Computed band gaps of crystals of space group Cmmm

For 10 crystals of space group Cmmm, we calculated the band gaps with PW91, using GPAW. The results are collected in the table. The crystal structures were relaxed beforehand with PBE, a different method from the one used for these calculations. The mean atomic mass in the table is not a result of the calculations. It follows directly from the chemical formula.

<table>
<tr><th>crystal</th><th>band gap (eV)</th><th>mean atomic mass (u)</th></tr>
<tr><td>TiTaSi2</td><td>0.0</td><td>71</td></tr>
<tr><td>Mg3PbF8</td><td>3.7</td><td>36</td></tr>
<tr><td>ZrTiO4</td><td>2.1</td><td>34</td></tr>
<tr><td>BaHfInGe2</td><td>0.0</td><td>115</td></tr>
<tr><td>HfWN</td><td>0.0</td><td>125</td></tr>
<tr><td>Ta2O5</td><td>2.0</td><td>63</td></tr>
<tr><td>Sr3PbF8</td><td>5.2</td><td>52</td></tr>
<tr><td>Ca3PbF8</td><td>5.1</td><td>40</td></tr>
<tr><td>TaAl8CuRh2</td><td>0.0</td><td>56</td></tr>
<tr><td>Fe4Co3Pt</td><td>0.0</td><td>74</td></tr>
</table>

The series Mg3PbF8 3.7 eV, Ca3PbF8 5.1 eV, Sr3PbF8 5.2 eV replaces one element by the next one down its group, and each replacement raises the band gap. On the whole, the mean atomic mass falls as the band gap rises: where the band gap is larger, the mean atomic mass is mostly lower. Not every pair fits. Take Sr3PbF8 (band gap 5.2 eV, mean atomic mass 52 u) and ZrTiO4 (band gap 2.1 eV, mean atomic mass 34 u): Sr3PbF8 has the larger band gap, yet its mean atomic mass is higher.